Crystals that contain germanium, with calculated maximum zone-centre phonon frequency without LO shift and Young's modulus

This table holds calculated maximum zone-centre phonon frequency without LO shift and Young's modulus for 9 crystals that contain germanium. The method was rigid-ion Morse, and the program LAMMPS.

| crystal | max. phonon at Γ, no LO shift (cm⁻¹) | Young's modulus (GPa) |
|---|---|---|
| Si2GeO6 (C2) | 1048.91 | 69.6 |
| Mg4SiGeO8 (I-4) | 887.93 | 90.7 |
| Mg2Ge3O8 (P6_3mc) | 915.25 | 178.4 |
| Zr6SiGeO16 (C2) | 932.33 | 301.6 |
| Zr3GeO8 (Immm) | 1000.39 | 302.8 |
| ZrGeO4 (P2_12_12) | 921.51 | 314.9 |
| ZrGeO4 (Pmn2_1) | 958.32 | 315.2 |
| GeO2 (Pa-3) | 915.50 | 321.3 |
| ZrGe2O6 (P-31m) | 912.71 | 379.8 |

In this table the Young's modulus and the maximum zone-centre phonon frequency without LO shift show no clear relation. The highest Young's modulus in the table is that of ZrGe2O6, at 379.8 GPa, and the lowest is that of Si2GeO6, at 69.6 GPa.